Calculated exciton binding energies for crystals that contain fluorine

In this example, VASP 6.6.1 and G0W0+BSE were used to calculate the exciton binding energies for 7 crystals that contain fluorine, and the results are collected in the table below. Before these calculations, the crystal structures had been relaxed with HSE06+D3. The mean atomic mass in the table is not a calculated result. It follows directly from the chemical formula.

| crystal | structure | binding energy of the lowest direct exciton (eV) | mean atomic mass (u) |
|---|---|---|---|
| MoH3F3 | R3m | 2.31 | 22.28 |
| ScNbF8 | Amm2 | 1.84 | 28.98 |
| CF4 | C2/c | 3.63 | 17.60 |
| NbGaF8 | Cmmm | 1.72 | 31.46 |
| NbAlF8 | Amm2 | 2.82 | 27.19 |
| SF6 | Im-3m | 4.79 | 20.86 |
| NbInF8 | Amm2 | 1.59 | 35.97 |

One trend stands out: when the mean atomic mass is higher, the exciton binding energy is in most cases smaller. Looking closely, NbAlF8 and MoH3F3 do not fit the pattern. The mean atomic mass is 27.19 u for NbAlF8 and 22.28 u for MoH3F3, while the exciton binding energy is 2.82 eV for NbAlF8 and 2.31 eV for MoH3F3, so the exciton binding energy of NbAlF8 is larger. Here is another way to group the data. Taking only the 4 crystals that contain niobium, the mean exciton binding energy is 1.99 eV. All the others give 3.58 eV.